# Calculated mean nearest-neighbour distance and maximum atomic spin moment of crystals that contain oxygen

Listed here are 13 crystals that contain oxygen together with their mean nearest-neighbour distance and maximum atomic spin moment. All values were obtained from PBEsol calculations carried out in VASP.

```
crystal             mean nearest-neighbour distance (Å)  max. spin moment of an atom (μB)
CrBO3 (R-3c)                                       1.50                             2.832
FeSO4 (Pnma)                                       1.57                             3.594
LaAlFe2O6 (R32)                                    1.90                             2.610
TaFeO4 (P2_1/c)                                    1.98                             3.936
FeSbO4 (I-4m2)                                     1.98                             3.701
ZrHfTiMoO8 (P2)                                    1.99                             1.421
TaNbMnO6 (P4_2nm)                                  2.00                             4.284
Nd2VZnO6 (P4/mmm)                                  2.03                             3.044
Sr2Mn2O5 (P4/mmm)                                  2.05                             3.192
Ca2FeClO3 (P4/nmm)                                 2.17                             3.382
GdLuO3 (P3m1)                                      2.24                             6.772
NdClO (Cmme)                                       2.56                             2.825
Pr3InO (Pm-3m)                                     2.62                             2.064
```

A trend linking the maximum atomic spin moment to the mean nearest-neighbour distance cannot be discerned among these values.